### Table of formation energy, volume per atom and maximum zone-centre phonon frequency without LO shift for crystals that contain sulfur

For 14 crystals that contain sulfur, formation energy, volume per atom and maximum zone-centre phonon frequency without LO shift as calculated with PET-OMat-S using UPET. The mean atomic mass is not a calculated result. It follows from the formula.

```
crystal       structure  formation energy (eV/atom)  volume per atom (Å³)  mean atomic mass (u)  max. phonon at Γ, no LO shift (cm⁻¹)
CoHS2              Cmcm                      -0.241                  14.0                 31.02                                1119.2
Al4TeSe2S            Cm                      -0.414                  25.1                 53.19                                 433.1
Sr3Rh2S7         I4/mmm                      -1.018                  21.8                 57.76                                 358.1
MgReS4             P2/m                      -0.475                  17.9                 56.46                                 357.7
LiGaS2             R-3m                      -0.865                  16.8                 35.20                                 339.4
Zn4Pb4SeS7           Cm                      -0.605                  25.0                 87.11                                 322.9
Zn3Hg2S5            R3m                      -0.505                  22.7                 75.76                                 319.1
Nb2SeS            P-6m2                      -0.720                  16.8                 74.21                                 303.6
LuS           rock salt                      -1.874                  19.4                103.52                                 281.6
ZnHg2SeS2          P3m1                      -0.326                  25.8                101.61                                 271.5
Cd3HgTe3S          P3m1                      -0.396                  33.8                119.08                                 249.1
MgSn2Se2S         P-3m1                      -0.672                  24.7                 75.29                                 243.7
CdSn4Te2S3          R3m                      -0.353                  27.3                 93.86                                 210.7
AgS         zinc blende                       0.142                  23.1                 69.97                                 202.5
```

CoHS2 has the highest maximum zone-centre phonon frequency without LO shift (1119.2 cm⁻¹), and AgS has the lowest maximum zone-centre phonon frequency without LO shift (202.5 cm⁻¹). Crystals with a higher maximum zone-centre phonon frequency without LO shift mostly have a lower mean atomic mass. Against the trend, LuS has a higher maximum zone-centre phonon frequency without LO shift than AgS, 281.6 cm⁻¹ against 202.5 cm⁻¹, while its mean atomic mass of 103.52 u is higher than the 69.97 u of AgS.